We consider 19 films with (100) faces. Their electron affinity, minimum direct gap and ionisation energy were calculated at the HSE06@PBE level with GPAW and are listed in the table. The geometries were taken from a preceding relaxation with LDA.

| crystal | crystal structure | film | electron affinity (eV) | minimum direct gap (eV) | ionisation energy (eV) |
|---|---|---|---|---|---|
| GaTlSe2(100) | I4/mcm | 15.6 Å | 4.8 | 0.96 | 5.8 |
| Ag2Se(100) | Cmcm | 9.0 Å | 4.6 | 1.37 | 6.0 |
| SiPbO4(100) | Pmn2_1 | 6.0 Å | 7.1 | 1.77 | 8.8 |
| Ga2InAs3(100) | Imm2 | 4.1 Å | 3.4 | 2.32 | 5.5 |
| SiGe4(100) | C2/m | 5.7 Å, H-capped | 3.0 | 2.47 | 5.4 |
| Ga3AsP2(100) | I-4m2 | 3.9 Å | 3.2 | 2.53 | 5.7 |
| B3PN2(100) | Imm2 | 8.3 Å | 3.9 | 2.95 | 6.6 |
| SnO2(100) | I4_1/amd | 6.0 Å | 4.9 | 3.04 | 7.9 |
| HfSnO4(100) | Cmmm | 10.1 Å | 5.5 | 3.04 | 8.4 |
| Al3AsP2(100) | Imm2 | 3.9 Å | 3.4 | 3.16 | 6.4 |
| Li2LuCl5(100) | I4/m | 4.0 Å | 4.1 | 3.66 | 7.7 |
| Li3AlGa2O6(100) | C2/m | 8.6 Å | 2.6 | 3.87 | 6.5 |
| Ga3InO6(100) | – | 12 Å, In at the surface | 3.9 | 3.87 | 7.8 |
| Ga2O3(100) | C2/m | 17.7 Å | 4.1 | 4.21 | 8.3 |
| SiGeN2O(100) | P2_1 | 9.5 Å | 3.1 | 4.73 | 7.7 |
| ZrHfO4(100) | Pmmn | 3.5 Å | 1.7 | 5.57 | 7.2 |
| Al2O3(100) | C2/m | 11.4 Å | 1.9 | 6.50 | 8.2 |
| RbGaClF3(100) | – | 7 Å, Cl at the surface | 2.4 | 6.88 | 9.2 |
| SiO2(100) | P4_12_12 | 7.4 Å | 1.7 | 7.52 | 9.2 |

The values of the minimum direct gap span a range between GaTlSe2(100), at 0.96 eV, and SiO2(100), at 7.52 eV. Crystals with a larger electron affinity tend to have a smaller minimum direct gap, although the trend is not strict. An example that departs from the trend is Ga2O3(100). Its electron affinity of 4.1 eV lies above the 3.0 eV of SiGe4(100), yet its minimum direct gap is larger: 4.21 eV against 2.47 eV. One more departure from the trend concerns Li2LuCl5(100) and Ga3AsP2(100), where the crystal with the larger electron affinity, Li2LuCl5(100) at 4.1 eV against 3.2 eV, does not have the expected minimum direct gap: its value of 3.66 eV is larger than the 2.53 eV found for Ga3AsP2(100).